### Calculated band gap, volume per atom and formation energy for crystals of space group P1

The band gap, volume per atom and formation energy shown for the following 8 crystals of space group P1 were obtained by calculation, with PBE+D3(BJ) as the method and GPAW as the code.

```
crystal,band gap (eV),volume per atom (Å³),formation energy (eV/atom)
Se5S4,1.0,23.59,-0.009
SbI3Cl7F,1.2,31.33,-0.782
SnSeS,0.7,23.99,-0.461
Bi3As5O12,2.7,16.50,-1.176
Se8S,0.6,24.05,0.000
TaNbW2S8,0.0,17.81,-1.072
YTaBr3Cl5,1.4,29.80,-1.685
ZrHfBr3Cl5,3.1,29.36,-1.839
```

The formation energy is highest for Se8S and lowest for ZrHfBr3Cl5, with values of 0.000 eV/atom and -1.839 eV/atom. On the whole, the formation energy and the band gap move in opposite directions: a higher formation energy mostly goes with a smaller band gap. For Se5S4 and TaNbW2S8, the relation is reversed. The formation energy of Se5S4 is higher (-0.009 eV/atom against -1.072 eV/atom), but its band gap is larger (1.0 eV against 0.0 eV). On average, the formation energy is -0.157 eV/atom for the 3 crystals that contain selenium, and -1.311 eV/atom for the rest.